## Formation energy, minimum direct gap and mean nearest-neighbour distance of crystals that contain indium

Calculated values of formation energy, minimum direct gap and mean nearest-neighbour distance for 8 crystals that contain indium follow. Method: r2SCAN, program: VASP 6.6.1.

```
crystal	formation energy (eV/atom)	minimum direct gap (eV)	mean nearest-neighbour distance (Å)
Y2ScInO6 (R3)	-3.3723	4.6	2.1312
LiInO2 (P6_3/mmc)	-1.8641	2.4	1.8797
Al3InS6 (Cm)	-1.1027	1.8	2.2963
AlInCu2O4 (C2/m)	-1.7812	1.5	1.8934
Ga3InAsP3 (Amm2)	-0.4522	1.3	2.3914
Ga2InAs3 (I-4m2)	-0.4145	0.5	2.4956
Ga4In3As5P2 (R3m)	-0.4011	0.4	2.4640
In3As2P (Pmm2)	-0.3801	0.4	2.5976
```

A higher formation energy tends to go with a larger mean nearest-neighbour distance in this set. Counterexample: LiInO2, formation energy -1.8641 eV/atom, mean nearest-neighbour distance 1.8797 Å, against Y2ScInO6, formation energy -3.3723 eV/atom, mean nearest-neighbour distance 2.1312 Å. The formation energy is higher for LiInO2, the mean nearest-neighbour distance smaller. Of all entries, In3As2P reaches the largest mean nearest-neighbour distance (2.5976 Å), while LiInO2 has the smallest (1.8797 Å).